# Data set: formation energy and volume per atom of crystals that contain phosphorus

For each of 6 crystals that contain phosphorus, the file records the formation energy and volume per atom as calculated with PBE using VASP 6.6.1.

| crystal | structure | formation energy (eV/atom) | volume per atom (Å³) |
|---|---|---|---|
| MgSnP2 | P3m1 | −0.26 | 25.67 |
| CoBPC12 | Ima2 | 0.88 | 7.53 |
| LaAl2P | P6_222 | −0.44 | 22.07 |
| GaInAsP | I2_12_12_1 | −0.29 | 24.99 |
| Ta2Nb4AsP5 | Cm | −0.94 | 16.22 |
| In3AsPN | Cm | −0.03 | 23.38 |

Of the crystals listed, Ta2Nb4AsP5 has the lowest formation energy (−0.94 eV/atom) and CoBPC12 the highest (0.88 eV/atom). The formation energy of a crystal here gives little indication of its volume per atom.